## The mean nearest-neighbour distance and density of crystals of three elements

The table below lists the calculated mean nearest-neighbour distance and density of 10 crystals of three elements. All values were obtained with SevenNet-0 in SevenNet.

```
crystal   structure  mean nearest-neighbour distance (Å)  density (g/cm³)
Ta3Nb2N5      P-6m2                               2.2320           12.045
Fe2ReSi     Heusler                               2.4656           11.728
GdLuO3         P3m1                               2.2610            9.288
GaAgO2     P6_3/mmc                               2.0504            6.933
ScTaO4       Cmc2_1                               1.9742            6.147
V6AlGe         Pm-3                               2.4633            6.123
Zr3NbO8        R-3m                               2.1982            6.111
MgCdO2        P-4m2                               2.0667            4.814
NbSi2C3        P3m1                               1.9134            4.398
Li2MgAg      P4/mmm                               2.8768            3.346
```

The mean nearest-neighbour distance does not appear to follow the density in any recognisable way here. ScTaO4 and V6AlGe have nearly the same density, 6.147 g/cm³ and 6.123 g/cm³, but clearly different mean nearest-neighbour distances: 1.9742 Å and 2.4633 Å. Of all the entries, Li2MgAg shows the largest mean nearest-neighbour distance and NbSi2C3 the smallest: 2.8768 Å against 1.9134 Å.